## Band gap and effective electron mass of crystals that contain tellurium

The table lists band gap and effective electron mass for 9 crystals that contain tellurium, calculated with PBE in VASP. Relaxation of the structures had been done earlier, with r2SCAN.

| crystal | band gap (eV) | electron mass (mₑ) |
|---|---|---|
| WPb2TeO8 (I-4) | 2.5 | 1.4 |
| MgTe2 (Pa-3) | 1.2 | 0.5 |
| Zn4Te3Se (I-42m) | 1.2 | 0.1 |
| Sc2GeTe2Se2 (I-4m2) | 0.4 | 0.5 |
| Ca2WTeO8 (I-4) | 3.0 | 1.1 |
| CaMg3Te8 (R-3) | 1.3 | 0.6 |
| CaTe2 (Pa-3) | 1.8 | 1.0 |
| Ba2WTeO8 (I-4) | 3.2 | 1.0 |
| Sr2WTeO8 (I-4) | 3.1 | 1.0 |

The effective electron mass ranges from 0.1 mₑ for Zn4Te3Se to 1.4 mₑ for WPb2TeO8. Sorting by band gap roughly sorts by effective electron mass as well, with larger effective electron masses mostly among crystals of larger band gap. The tendency fails for Ba2WTeO8 compared with WPb2TeO8. Its band gap is larger (3.2 eV against 2.5 eV), but its effective electron mass is smaller (1.0 mₑ against 1.4 mₑ). Averaged over the 4 crystals that contain oxygen, the effective electron mass is 1.1 mₑ, against 0.5 mₑ for the rest.